The table lists maximum zone-centre phonon frequency without LO shift, formation energy and minimum optical phonon frequency for 7 crystals that contain molybdenum, calculated with PBE in VASP. The mean atomic mass follows directly from the composition and is not a calculation result.

| crystal | structure | max. phonon at Γ, no LO shift (cm⁻¹) | formation energy (eV/atom) | mean atomic mass (u) | min. optical phonon at Γ (cm⁻¹) |
|---|---|---|---|---|---|
| Al2Mo | antifluorite | 271 | 0.45 | 50.0 | 259.9 |
| NbMo | P4/mmm | 247 | 0.19 | 94.4 | 110.7 |
| WMo2 | Fmmm | 232 | 0.00 | 125.2 | 127.3 |
| Al5CuWMo | P4/mmm | 384 | -0.20 | 59.8 | 87.7 |
| W2MoSi6 | C2/m | 433 | -0.39 | 70.2 | 157.6 |
| TaMoN | R3m | 602 | -0.48 | 97.0 | 97.1 |
| Ba2FeMoO6 | Fm-3m | 676 | -2.32 | 52.2 | 114.6 |

The formation energy ranges from -2.32 eV/atom for Ba2FeMoO6 to 0.45 eV/atom for Al2Mo. A higher formation energy mostly goes with a lower maximum zone-centre phonon frequency without LO shift in this table. The tendency does not hold for Al2Mo compared with WMo2. With formation energy values of 0.45 eV/atom and 0.00 eV/atom, their maximum zone-centre phonon frequencies without LO shift are 271 cm⁻¹ and 232 cm⁻¹, so the maximum zone-centre phonon frequency without LO shift of Al2Mo is higher.